## A table of defect formation energy and maximum shift of a host atom for fluorine interstitials

Below are the defect formation energy and maximum shift of a host atom of 11 fluorine interstitials. None of these numbers comes from experiment. They were all calculated in SevenNet at the SevenNet-l3i5+D3(BJ) level.

```json
[
  {"crystal": "SnSeS", "crystal structure": "P3m1", "defect": "F interstitial, cell of 25 atoms", "defect formation energy (eV)": -1.95, "max. shift of a host atom (Å)": 0.710},
  {"crystal": "AlGaB4N6", "crystal structure": "Pm", "defect": "F interstitial, cell of 25 atoms", "defect formation energy (eV)": 1.10, "max. shift of a host atom (Å)": 0.148},
  {"crystal": "InAs", "crystal structure": "zinc blende", "defect": "F interstitial, cell of 33 atoms", "defect formation energy (eV)": -2.80, "max. shift of a host atom (Å)": 0.112},
  {"crystal": "HfSiC2", "crystal structure": "R3m", "defect": "F interstitial, cell of 29 atoms", "defect formation energy (eV)": -2.15, "max. shift of a host atom (Å)": 0.095},
  {"crystal": "BaIF", "crystal structure": "P4/nmm", "defect": "F interstitial, cell of 25 atoms", "defect formation energy (eV)": -1.82, "max. shift of a host atom (Å)": 0.394},
  {"crystal": "GaInSe2", "crystal structure": "P-6m2", "defect": "F interstitial, cell of 33 atoms", "defect formation energy (eV)": -2.68, "max. shift of a host atom (Å)": 0.080},
  {"crystal": "ScAl2N3", "crystal structure": "Cm", "defect": "F interstitial, cell of 37 atoms", "defect formation energy (eV)": -1.37, "max. shift of a host atom (Å)": 0.141},
  {"crystal": "Li2AgCl3", "crystal structure": "Immm", "defect": "F interstitial, cell of 31 atoms", "defect formation energy (eV)": -1.83, "max. shift of a host atom (Å)": 0.743},
  {"crystal": "Al3SbAs2", "crystal structure": "P3m1", "defect": "F interstitial, cell of 37 atoms", "defect formation energy (eV)": -2.94, "max. shift of a host atom (Å)": 0.350},
  {"crystal": "YSc4InN6", "crystal structure": "C2", "defect": "F interstitial, cell of 37 atoms", "defect formation energy (eV)": -0.30, "max. shift of a host atom (Å)": 0.309},
  {"crystal": "Ga3AlN4", "crystal structure": "P3m1", "defect": "F interstitial, cell of 33 atoms", "defect formation energy (eV)": 0.22, "max. shift of a host atom (Å)": 0.130}
]
```

Start with the extremes. The F interstitial in Li2AgCl3 has the largest maximum shift of a host atom in the table, at 0.743 Å. The F interstitial in GaInSe2 has the smallest, at 0.080 Å. In this table, knowing the defect formation energy of a crystal tells you little about its maximum shift of a host atom. The two are not clearly linked. Now group the crystals. Take the 3 that contain gallium. Their maximum shift of a host atom averages 0.119 Å. For the rest, the average is 0.357 Å. The defect energies refer to exchange of atoms with the pure elements. The defects themselves are neutral.